Table of mean nearest-neighbour distance, surface energy and work function for films with (11-20) faces

Below are 10 films with (11-20) faces with their mean nearest-neighbour distance, surface energy and work function, each calculated with PBE using GPAW 26.7.0.

```
crystal         crystal structure    film  mean nearest-neighbour distance (Å)  surface energy (J/m²)  work function (eV)
FeSe(11-20)             NiAs type   3.8 Å                                 2.52                    0.2               5.289
CoAuAs2(11-20)              P-3m1   5.8 Å                                 2.41                    0.8               4.913
As(11-20)                    R-3m  13.3 Å                                 2.46                    0.7               4.767
SiGe2C(11-20)                P3m1   9.0 Å                                 2.09                    0.6               4.571
WN(11-20)                 WC type   7.2 Å                                 2.14                    1.8               4.519
YGa2(11-20)                P6/mmm   8.5 Å                                 2.73                    1.2               4.285
ZrTiGe2(11-20)              P-6m2   4.0 Å                                 2.64                    1.7               4.087
InHg(11-20)                  R-3m   5.6 Å                                 3.10                    0.3               4.083
YAuGe(11-20)               P6_3mc   4.5 Å                                 2.78                    1.1               4.065
ZrTe(11-20)             NiAs type   7.5 Å                                 2.83                    0.8               3.800
```

As a rule, the work function is smaller where the mean nearest-neighbour distance is larger, with some exceptions. One exception involves FeSe(11-20) and SiGe2C(11-20). The mean nearest-neighbour distance of FeSe(11-20) (2.52 Å) exceeds that of SiGe2C(11-20) (2.09 Å), while its work function (5.289 eV) is larger than that of SiGe2C(11-20) (4.571 eV). No crystal here exceeds FeSe(11-20) in work function (5.289 eV), and none falls below ZrTe(11-20) (3.800 eV).